### Data for crystals that contain arsenic: band gap and volume per atom

Listed here are the band gap and volume per atom of 10 crystals that contain arsenic, each value calculated with LDA in CP2K. The band gaps here come from LDA, which usually gives smaller values than measurements do.

```
crystal      structure  band gap (eV)  volume per atom (Å³)
AlIn2AsP2         Imm2           0.98                23.932
B4SbAsP2          Pmm2           0.70                13.174
B4SbAsP2            Cm           0.63                13.247
GaAs          wurtzite           0.42                22.195
GaB3As2N2         Imm2           0.16                14.972
AlGaIn2As4         R3m           0.00                24.890
AlBBiAs           P3m1           0.00                19.770
Ga2SbAs3          P3m1           0.00                25.421
CdSnAs2          I-42d           0.00                27.150
Al2In2BiAs3       Amm2           0.00                26.833
```

The band gap and the volume per atom tend to move in opposite directions, with some exceptions. I note AlIn2AsP2 and GaB3As2N2 as one departure from the rule. The band gap of AlIn2AsP2 (0.98 eV) is larger than that of GaB3As2N2 (0.16 eV), and still its volume per atom, 23.932 Å³, is larger than 14.972 Å³. The 3 crystals that contain phosphorus have a mean band gap of 0.77 eV, the others one of 0.08 eV.